Shear modulus and volume per atom for a set of crystals that contain sodium

The table lists shear modulus and volume per atom for 7 crystals that contain sodium. All values were obtained from PBEsol+D3 calculations in SIESTA 5.4.2.

```
crystal	shear modulus (GPa)	volume per atom (Å³)
KNaH2 (P4/mmm)	14	17.9
NaAgBr2 (R-3m)	13	23.8
KNa3H4 (Pm-3m)	16	15.8
K3NaH4 (Pm-3m)	12	19.8
CsNaGeF6 (F-43m)	16	16.8
NaClO3 (P2_1/m)	17	13.1
NaH (rock salt)	21	13.3
```

Where the volume per atom is larger, the shear modulus is usually lower. An exception is NaAgBr2, whose volume per atom of 23.8 Å³ exceeds that of K3NaH4 (19.8 Å³), yet whose shear modulus (13 GPa) is higher than that of K3NaH4 (12 GPa). Across the set, volume per atom spans 13.1 Å³ (NaClO3) to 23.8 Å³ (NaAgBr2).